Calculated maximum atomic spin moment and gap between filled and empty levels of point defects in crystals that contain nitrogen

The maximum atomic spin moment and gap between filled and empty levels given here for 10 point defects in crystals that contain nitrogen are calculated values, obtained with HISS in the unnamed code. Before the present calculations, all structures had been relaxed using r2SCAN.

| crystal | crystal structure | defect | max. spin moment of an atom (μB) | gap between filled and empty levels (eV) |
|---|---|---|---|---|
| Ba3ZnN2O | P4/mmm | Ge-doped, cell of 28 atoms | 0.207 | 0.000 |
| Mg3BN3 | P4/mmm | Mg vacancy (5-fold site), cell of 55 atoms | 0.404 | 0.000 |
| SiGe3Sn2N8 | R3m | Ge vacancy, cell of 27 atoms | 0.664 | 0.677 |
| CuPN2 | I-42d | 5% Ge | 0.163 | 1.137 |
| MgSiN2 | Pna2_1 | B-doped, cell of 32 atoms | 0.459 | 1.242 |
| Si3N4 | P31c | Zn-doped, cell of 28 atoms | 0.589 | 1.270 |
| AlN | wurtzite | middle pair of Na dopants, cell of 48 atoms | 0.666 | 1.645 |
| CdSiN2 | Pna2_1 | C-doped, cell of 32 atoms | 0.417 | 1.836 |
| MgCN2 | R-3m | close pair of Ge dopants, cell of 64 atoms | 0.242 | 1.838 |
| CN | Pnnm | As-doped, cell of 32 atoms | 0.182 | 2.306 |

The maximum atomic spin moment ranges from 0.163 μB for CuPN2 with 5% Ge to 0.666 μB for AlN (middle pair of Na dopants). No clear relation between the maximum atomic spin moment and the gap between filled and empty levels is apparent in this table. The Ge vacancy in SiGe3Sn2N8 and AlN (middle pair of Na dopants) have nearly the same maximum atomic spin moment (0.664 μB and 0.666 μB), but clearly different values of gap between filled and empty levels (0.677 eV and 1.645 eV).